## Calculated values of mean nearest-neighbour distance, energy above the bulk and layer spacing for sheets that contain bismuth

The table below lists 16 sheets that contain bismuth together with their mean nearest-neighbour distance, energy above the bulk and layer spacing, all of which were calculated with PBE+D3(BJ) in VASP.

| crystal | form | mean nearest-neighbour distance (Å) | energy above the bulk (J/m²) | layer spacing (Å) |
|---|---|---|---|---|
| AuBiAsBr | 2 layers | 2.8045 | 0.5 | 6.719 |
| InBiPCl | 3 layers | 2.7993 | 0.7 | 7.647 |
| NbBiSe2S2 | 3 layers | 2.5241 | 0.4 | 5.741 |
| Bi2Sb2Te4SeS | 3 layers | 2.9369 | 0.5 | 9.808 |
| InBiSb2Te6 | 2 layers | 2.9970 | 0.5 | 10.015 |
| ZnBi2Se4 | 2 layers | 2.7774 | 0.4 | 12.554 |
| AuBiAsCl | 2 layers | 2.7585 | 0.6 | 7.794 |
| AlIn3Bi2Sb2 | 2 layers | 2.9074 | 0.8 | 4.970 |
| Bi2Se2S | 3 layers | 2.8768 | 0.4 | 9.409 |
| ScBiTeSe2 | 2 layers | 2.8336 | 0.5 | 9.709 |
| InBi2SbTe6 | 2 layers | 3.0222 | 0.5 | 10.036 |
| GeSnBi4Se8 | 2 layers | 2.8300 | 0.4 | 13.223 |
| Bi3SbTe6 | 2 layers | 3.0618 | 0.5 | 10.147 |
| BiSbI6 | 3 layers | 3.0419 | 0.2 | 6.871 |
| Y2Bi2Te3Se3 | 2 layers | 2.9276 | 0.6 | 10.014 |
| BiI3 | 2 layers | 3.0930 | 0.2 | 6.916 |

In this table, the energy above the bulk and the mean nearest-neighbour distance show no clear relation to each other.